The following table gives calculated values for the density, elastic constant C12 and elastic constant C11 of 7 crystals of two elements. The calculations were carried out in SevenNet with SevenNet-0+D3(BJ). The mean atomic mass is included for comparison. It is fixed by the formula and is not a computed result.

```
crystal,structure,density (g/cm³),mean atomic mass (u),C12 (GPa),C11 (GPa)
KI,rock salt,3.19,83.0,0.0,28
CdBr2,R-3m,5.15,90.7,17.8,44
HgS,zinc blende,7.42,116.3,50.9,57
Cu2S,Pn-3m,4.60,53.1,73.3,61
ZrSe2,CdI2 type,5.69,83.1,29.7,91
Cu2O,Pn-3m,6.27,47.7,119.8,120
MgO,zinc blende,2.79,20.2,109.3,153
```

Among these crystals, the elastic constant C12 is highest for Cu2O and lowest for KI, with values of 119.8 GPa and 0.0 GPa respectively. Broadly speaking, the elastic constant C11 increases with the elastic constant C12 in this set, so that a higher elastic constant C12 generally means a higher elastic constant C11. The trend does not hold for HgS and ZrSe2. Although the elastic constant C12 of HgS is higher (50.9 GPa compared with 29.7 GPa), its elastic constant C11 of 57 GPa is lower than the 91 GPa of ZrSe2.